The table lists the effective hole mass and density of 9 crystals of space group P3m1, as calculated with vdW-DF-cx in SIESTA 5.4.2. Values of mean atomic mass are taken from the formula and were not calculated.

```
crystal     hole mass (mₑ)  density (g/cm³)  mean atomic mass (u)
ScGe2SbTe5           0.095            5.986                105.55
Zn6Te5Se             0.248            5.596                 92.44
MgZn3Te4             0.255            4.944                 91.36
Ga3InSe3S            0.188            4.910                 74.12
MgZn3Se4             0.314            4.565                 67.04
Al3SbAs2             0.225            3.816                 58.76
MgZn3S4              0.489            3.467                 43.59
GaAlN2               0.626            4.651                 31.18
ZnSiN2               0.611            4.757                 30.37
```

GaAlN2 shows the largest effective hole mass of the table and ScGe2SbTe5 the smallest. Crystals with a larger effective hole mass mostly have a lower mean atomic mass. Not all crystals follow this pattern. For Zn6Te5Se, the effective hole mass is 0.248 mₑ and thus larger than the 0.188 mₑ of Ga3InSe3S, while the mean atomic mass of Zn6Te5Se (92.44 u) is higher than that of Ga3InSe3S (74.12 u). Another exception is found for MgZn3Te4 and Al3SbAs2. Although MgZn3Te4 has the larger effective hole mass (0.255 mₑ against 0.225 mₑ), its mean atomic mass of 91.36 u is higher than that of Al3SbAs2 (58.76 u). Among the listed crystals, 3 contain tellurium. Their mean effective hole mass is 0.199 mₑ, compared with 0.409 mₑ for the rest.